This table holds the Young's modulus, transverse speed of sound and longitudinal speed of sound for 6 crystals that contain vanadium. None of it is measured: the numbers were computed with PET-MAD-S 1.6, using UPET.

| crystal | Young's modulus (GPa) | transverse speed of sound (km/s) | longitudinal speed of sound (km/s) |
|---|---|---|---|
| NbVRuC (P-6m2) | 196.5 | 2.9 | 6.232 |
| Sc5ZrVTe2 (Amm2) | 90.4 | 2.6 | 4.674 |
| TaNbVCN2 (Amm2) | 373.2 | 4.0 | 7.016 |
| TaVAl6 (P4/mmm) | 246.9 | 4.4 | 7.032 |
| HfTi2VSi4Ge4 (C222) | 231.0 | 3.8 | 6.181 |
| V4N5 (I4/m) | 402.8 | 5.4 | 9.300 |

If you sort by transverse speed of sound, you will see the longitudinal speed of sound climb along with it for most of the crystals, though not for every one. For HfTi2VSi4Ge4 and NbVRuC the rule breaks down. The transverse speed of sound is 3.8 km/s for HfTi2VSi4Ge4 and 2.9 km/s for NbVRuC, while the longitudinal speed of sound is 6.181 km/s for HfTi2VSi4Ge4 and 6.232 km/s for NbVRuC, so the longitudinal speed of sound of HfTi2VSi4Ge4 is lower.